The table lists the defect formation energy, outward shift of the neighbours and maximum shift of a host atom of 9 point defects in crystals that contain ruthenium, calculated with PET-OMAD-S in UPET 0.3.1.

```
crystal     crystal structure                               defect  defect formation energy (eV)  mean outward shift of neighbours (Å)  max. shift of a host atom (Å)
RuSb2                    Pnnm         Sb vacancy, cell of 23 atoms                         3.235                                  0.06                           0.28
NbAlRu2               Heusler  Nb-on-Al antisite, cell of 32 atoms                         1.771                                  0.00                           0.03
Al6Cu2Ru                P-3m1         Ru vacancy, cell of 35 atoms                         1.242                                  0.00                           0.04
LaRu2P2                I4/mmm   P-on-Ru antisite, cell of 25 atoms                         2.244                                  0.11                           0.58
AlRu                CsCl type         Ru vacancy, cell of 31 atoms                         0.081                                  0.01                           0.01
SrHfRu2Si2               P4mm  Si-on-Ru antisite, cell of 24 atoms                         1.331                                  0.00                           0.15
TiTaRu2                P4/mmm  Ru-on-Ta antisite, cell of 32 atoms                         0.516                                 -0.01                           0.20
TaRuN                  P4/nmm         Ta vacancy, cell of 23 atoms                         1.868                                  0.07                           0.24
NiRu                     R-3m  Ni-on-Ru antisite, cell of 32 atoms                        -0.655                                 -0.02                           0.03
```

The maximum shift of a host atom ranges from 0.01 Å for the Ru vacancy in AlRu to 0.58 Å for the P-on-Ru antisite in LaRu2P2. Most crystals with a larger maximum shift of a host atom also show a higher defect formation energy. The Ru-on-Ta antisite in TiTaRu2 departs from the tendency relative to the Nb-on-Al antisite in NbAlRu2: a larger maximum shift of a host atom (0.20 Å against 0.03 Å) with a lower defect formation energy (0.516 eV against 1.771 eV). The 3 crystals that contain aluminium have a mean maximum shift of a host atom of 0.03 Å. The others average 0.25 Å. Each defect is neutral, and its energy is taken with respect to the pure elements as the source or sink of atoms.